Films that contain aluminium, calculated surface energy and minimum direct gap

Values of surface energy and minimum direct gap are given for 14 films that contain aluminium. All were obtained from PBEsol calculations performed with VASP.

```
crystal,crystal structure,film,surface energy (J/m²),minimum direct gap (eV)
AlGaO3(110),C2/m,8.7 Å,1.653,2.7
SrAlGaSe4(101),P4/nbm,7.2 Å,0.626,1.9
AlIn4As2P3(11-20),R3m,4.2 Å,0.517,1.9
Li2AlAuAs2(11-20),R3m,4.3 Å,0.393,1.8
Al2GaInO6(10-10),P-3m1,11.0 Å,1.158,1.7
GaAlP2(110),I-42d,7.7 Å,0.925,1.6
YAlN2(11-20),R-3m,9.6 Å,1.866,1.5
Al2GaAsP2(010),Imm2,17.6 Å,1.018,1.5
InAlN2(010),Pmc2_1,11.5 Å,1.621,1.1
AlGa2As3(010),Cm,18.1 Å,0.780,0.9
AlIn2P3(010),Imm2,6.1 Å,0.784,0.9
Al2InSbAs2(010),Imm2,8.5 Å,0.633,0.8
Al3Ga2As3P2(010),Cm,5.9 Å,0.873,0.6
AlGa3Sb4(11-20),P3m1,6.5 Å,0.532,0.4
```

The largest and smallest values of the minimum direct gap are those of AlGaO3(110) (2.7 eV) and AlGa3Sb4(11-20) (0.4 eV). Among the crystals listed, the surface energy gives no clear indication of the minimum direct gap. Although their surface energy is almost equal, 0.626 J/m² for SrAlGaSe4(101) and 0.633 J/m² for Al2InSbAs2(010), the two differ clearly in minimum direct gap: 1.9 eV against 0.8 eV.